Tabulated are calculated minimum direct gap, electron affinity and ionisation energy (rSCAN, GPAW) for 8 films with (11-20) faces. All crystal structures had been relaxed with r2SCAN prior to these calculations.

| crystal | crystal structure | film | minimum direct gap (eV) | electron affinity (eV) | ionisation energy (eV) |
|---|---|---|---|---|---|
| Si2GeSn(11-20) | P3m1 | 4.1 Å, H-capped | 3.2 | 2.9 | 5.684 |
| In2AsP(11-20) | R3m | 8.4 Å | 1.3 | 4.0 | 5.356 |
| GaAlP2(11-20) | P3m1 | 5.8 Å | 1.7 | 4.6 | 6.043 |
| NaBiF4(11-20) | R-3m | 4.0 Å | 5.0 | 2.1 | 7.069 |
| SrGaSiH(11-20) | P3m1 | 8.4 Å | 0.9 | 3.4 | 4.088 |
| Al2PN(11-20) | P3m1 | 8.6 Å | 1.5 | 3.8 | 5.282 |
| AlAs(11-20) | wurtzite | 6.0 Å | 1.7 | 4.4 | 5.780 |
| ZnHgTeSe(11-20) | R3m | 6.5 Å | 1.3 | 4.3 | 5.600 |

Ionisation energy and minimum direct gap tend to increase together across the table. An exception is GaAlP2(11-20): its ionisation energy is higher than that of Si2GeSn(11-20) (6.043 eV against 5.684 eV), yet its minimum direct gap is smaller (1.7 eV against 3.2 eV). NaBiF4(11-20) has the largest minimum direct gap (5.0 eV), SrGaSiH(11-20) the smallest (0.9 eV). Si2GeSn(11-20) and ZnHgTeSe(11-20) match closely in ionisation energy, at 5.684 eV and 5.600 eV, yet their minimum direct gaps are 3.2 eV and 1.3 eV.